## Table of volume per atom and shear modulus for crystals that contain arsenic

For 12 crystals that contain arsenic I computed the volume per atom and shear modulus using PET-MAD-S 1.6 as implemented in UPET. The values are collected below.

\begin{tabular}{lrr}
\hline
crystal & volume per atom (Å³) & shear modulus (GPa) \\
\hline
TaNbW2As8 (Cm) & 17.71 & 77.3 \\
TaNbMo2As4 (Pm) & 17.13 & 71.0 \\
Al2BAsP2 (Imm2) & 18.19 & 61.3 \\
Al5As2P3 (C2) & 21.44 & 44.4 \\
AlGa2As2P (Imm2) & 22.00 & 42.6 \\
Ga2In4As4PN (C222) & 23.60 & 34.3 \\
Al10Sb5As4P (P1) & 25.79 & 33.8 \\
Ga2In2SbAsP2 (Cm) & 25.61 & 32.7 \\
CdPbAsP (P-4) & 28.38 & 21.2 \\
Cd3AsP (Cmme) & 24.75 & 20.0 \\
PdAsBr (P2\_12\_12\_1) & 22.29 & 14.4 \\
InAs (NiAs type) & 23.31 & 14.1 \\
\hline
\end{tabular}

The highest shear modulus here belongs to TaNbW2As8, at 77.3 GPa. At the other end is InAs, with 14.1 GPa. Where the shear modulus is higher, the volume per atom tends to be smaller, with some exceptions. An exception I find is Al10Sb5As4P, whose shear modulus (33.8 GPa) is higher than that of PdAsBr (14.4 GPa) while its volume per atom (25.79 Å³) is larger than that of PdAsBr (22.29 Å³).